VASP was used with r2SCAN+D3(BJ) to calculate c-axis phonon-limited hole mobility at 300 K, c-axis phonon-limited electron mobility at 300 K and band gap. The calculations cover 6 crystals of three elements. The table below gives the results. The mobility also draws on other calculations: HSE06 bands from VASP, and GGA electron–phonon couplings from Quantum ESPRESSO.

| crystal | c-axis phonon-limited hole mobility at 300 K (cm²/(V s)) | c-axis phonon-limited electron mobility at 300 K (cm²/(V s)) | band gap (eV) |
|---|---|---|---|
| WTeS (R3m) | 89 | 279.7 | 0.75 |
| MoSeS (R3m) | 110 | 113.4 | 0.92 |
| Al2SeS (R3m) | 99 | 106.8 | 1.64 |
| GeSiC2 (P-6m2) | 13 | 50.9 | 1.78 |
| GaH2N (P3m1) | 0 | 152.6 | 3.94 |
| AlH2N (P3m1) | 24 | 9.4 | 5.14 |

Sorting by c-axis phonon-limited hole mobility at 300 K gives a rough picture of the band gap. Crystals with a higher c-axis phonon-limited hole mobility at 300 K mostly have a smaller band gap. Compare MoSeS with WTeS. The c-axis phonon-limited hole mobility at 300 K is 110 cm²/(V s) for MoSeS and 89 cm²/(V s) for WTeS, so it is higher for MoSeS. The band gap is 0.92 eV for MoSeS and 0.75 eV for WTeS, which is larger for MoSeS.